Films with (010) faces: density of states near the Fermi level and mean nearest-neighbour distance

Let us work through a set of 11 films with (010) faces. Their density of states near the Fermi level and mean nearest-neighbour distance were calculated with the unnamed plane-wave code at the r2SCAN+rVV10 level and are listed below.

```
crystal	crystal structure	film	DOS within 0.2 eV of the Fermi level (states/eV per atom)	mean nearest-neighbour distance (Å)
LiGaCo2O4(010)	C2/m	4.2 Å	1.047	1.833
NiSb2(010)	Pnnm	6.3 Å	0.832	2.494
TiSi(010)	Cmmm	8.4 Å	0.759	2.635
NbWMo2(010)	Cmm2	9.1 Å	0.741	2.693
NiPtSiGe(010)	P2_1/m	5.3 Å	0.537	2.300
NiPtSi2(010)	Pmc2_1	11.6 Å	0.469	2.310
AuPdSn8(010)	C222	11.5 Å	0.414	2.771
In2AuSb3(010)	Imm2	14.0 Å	0.395	2.725
Al6CoNi3Ru2(010)	Cmmm	18.7 Å	0.385	2.457
Ni2PdIrSi4(010)	–	12 Å, Pd at the surface	0.351	2.324
Cu4Pd(010)	I4/m	7.3 Å	0.313	2.506
```

There is no obvious tendency linking mean nearest-neighbour distance and density of states near the Fermi level among these crystals. Of all the crystals listed, AuPdSn8(010) has the largest mean nearest-neighbour distance, 2.771 Å, while LiGaCo2O4(010) has the smallest, 1.833 Å.